# Values of Poisson's ratio, transverse speed of sound, Young's modulus and longitudinal speed of sound in crystals that contain tellurium

For 15 crystals that contain tellurium, the table reports the Poisson's ratio, transverse speed of sound, Young's modulus and longitudinal speed of sound as calculated with PBEsol in VASP 6.6.1.

<table>
<tr><th>crystal</th><th>structure</th><th>Poisson's ratio</th><th>transverse speed of sound (km/s)</th><th>Young's modulus (GPa)</th><th>longitudinal speed of sound (km/s)</th></tr>
<tr><td>Cd4TeSe3</td><td>Cm</td><td>0.367</td><td>1.580</td><td>38.84</td><td>3.44</td></tr>
<tr><td>Sb4Te5Se</td><td>C2/m</td><td>0.240</td><td>1.897</td><td>58.27</td><td>3.24</td></tr>
<tr><td>Zn4Te2SeS</td><td>Amm2</td><td>0.303</td><td>2.236</td><td>70.06</td><td>4.20</td></tr>
<tr><td>MgHgTe2</td><td>P6_3mc</td><td>0.356</td><td>1.447</td><td>33.30</td><td>3.06</td></tr>
<tr><td>SnPbTe2</td><td>P4/mmm</td><td>0.242</td><td>1.970</td><td>72.24</td><td>3.38</td></tr>
<tr><td>LiAl3Ag2Te6</td><td>P31m</td><td>0.351</td><td>1.714</td><td>44.92</td><td>3.58</td></tr>
<tr><td>Ca2TeS</td><td>P4/mmm</td><td>0.233</td><td>2.905</td><td>76.43</td><td>4.92</td></tr>
<tr><td>CaPbTe2</td><td>P4/mmm</td><td>0.266</td><td>1.921</td><td>59.74</td><td>3.40</td></tr>
<tr><td>Cd3HgTe4</td><td>P-43m</td><td>0.350</td><td>1.480</td><td>37.49</td><td>3.08</td></tr>
<tr><td>Mg2ZnTe3</td><td>I-4m2</td><td>0.341</td><td>1.818</td><td>38.63</td><td>3.70</td></tr>
<tr><td>ZnTeO4</td><td>F-43m</td><td>0.446</td><td>1.624</td><td>20.66</td><td>5.22</td></tr>
<tr><td>MgZnHgTe3</td><td>P3m1</td><td>0.341</td><td>1.597</td><td>39.89</td><td>3.25</td></tr>
<tr><td>Cd4Te2SeS</td><td>R3m</td><td>0.361</td><td>1.609</td><td>39.47</td><td>3.45</td></tr>
<tr><td>Be5HgTe6</td><td>Cm</td><td>0.254</td><td>2.384</td><td>83.60</td><td>4.15</td></tr>
<tr><td>Cd3HgTe4</td><td>P-4m2</td><td>0.348</td><td>1.490</td><td>37.97</td><td>3.09</td></tr>
</table>

A higher longitudinal speed of sound generally goes along with a higher transverse speed of sound in this table, although the trend is not strict. Compared with SnPbTe2, ZnTeO4 has a higher longitudinal speed of sound (5.22 km/s against 3.38 km/s) and still a transverse speed of sound that is lower (1.624 km/s against 1.970 km/s). Another exception appears with Sb4Te5Se and Cd4TeSe3. Although Cd4TeSe3 has the higher longitudinal speed of sound, 3.44 km/s compared with 3.24 km/s for Sb4Te5Se, its transverse speed of sound of 1.580 km/s is lower than that of Sb4Te5Se, which is 1.897 km/s. ZnTeO4 shows the highest longitudinal speed of sound in the table, at 5.22 km/s, while MgHgTe2 shows the lowest longitudinal speed of sound, at 3.06 km/s.

Calculations of this kind do not show whether all of these crystals can be made. Some of them exist only on paper.